## Mean nearest-neighbour distance, formation energy and density across crystals of space group Imm2

What follows is a table of 7 crystals of space group Imm2. The mean nearest-neighbour distance, formation energy and density in it were calculated at the PBEsol level with GPAW. Unlike the other columns, the mean atomic mass is simply worked out from the formula.

| crystal | mean nearest-neighbour distance (Å) | formation energy (eV/atom) | density (g/cm³) | mean atomic mass (u) |
|---|---|---|---|---|
| HfTiNb2Si8 | 2.5140 | -0.5647 | 5.94 | 53.07 |
| MgHg2Te2Se | 2.7129 | -0.4440 | 6.60 | 126.61 |
| Al3SbAs2 | 2.4919 | -0.3115 | 3.92 | 58.76 |
| Ga5Sb2As3 | 2.4958 | -0.2213 | 5.39 | 81.69 |
| Ga2InSbAs2 | 2.5424 | -0.1894 | 5.49 | 87.64 |
| Ge5Sn | 2.4882 | 0.0213 | 5.39 | 80.31 |
| CrCd2Ge2 | 2.6094 | 0.3847 | 6.81 | 84.42 |

There is a general tendency for the mean nearest-neighbour distance to be larger when the density is higher, but it is a tendency, not a strict rule. For HfTiNb2Si8 and Ga2InSbAs2, the density is 5.94 g/cm³ and 5.49 g/cm³, and the mean nearest-neighbour distance is 2.5140 Å and 2.5424 Å. Here the crystal with the higher density has the smaller mean nearest-neighbour distance, against the tendency. In this set, MgHg2Te2Se has the largest mean nearest-neighbour distance, 2.7129 Å, and Ge5Sn the smallest, 2.4882 Å.